Crystals of three elements: density, volume per atom, formation energy and density of states near the Fermi level

Each of the 9 crystals of three elements in this table has its density, volume per atom, formation energy and density of states near the Fermi level given, calculated with PBEsol in VASP.

| crystal | structure | density (g/cm³) | volume per atom (Å³) | formation energy (eV/atom) | DOS within 0.2 eV of the Fermi level (states/eV per atom) |
|---|---|---|---|---|---|
| AlGaPt | R-3m | 9.41 | 17.16 | -0.7398 | 0.377 |
| YCdPd | P-62m | 8.13 | 20.96 | -0.6972 | 0.735 |
| HfPt4Ge | P-6m2 | 17.83 | 16.01 | -0.5933 | 0.505 |
| Ti3AlNi4 | Im-3m | 6.57 | 12.81 | -0.4360 | 1.166 |
| Cu2Hg3Pt3 | P4mm | 16.82 | 16.22 | 0.0326 | 0.357 |
| Al3InSb4 | Pm-3m | 5.83 | 24.32 | 0.0542 | 0.573 |
| Co3Ni2Pd | P3m1 | 9.86 | 11.24 | 0.0746 | 1.077 |
| GeSn3Pb4 | P2 | 7.19 | 36.29 | 0.2087 | 0.199 |
| Ni2RuPb | Heusler | 12.66 | 13.95 | 0.4042 | 1.382 |

Crystals with a larger volume per atom mostly have a lower density of states near the Fermi level. Compare Al3InSb4 and Cu2Hg3Pt3. The volume per atom of Al3InSb4 is larger, 24.32 Å³ against 16.22 Å³, but its density of states near the Fermi level is higher: 0.573 states/eV per atom against 0.357 states/eV per atom. Split the table: 3 crystals contain nickel. Their mean volume per atom is 12.67 Å³, against 21.83 Å³ for the rest.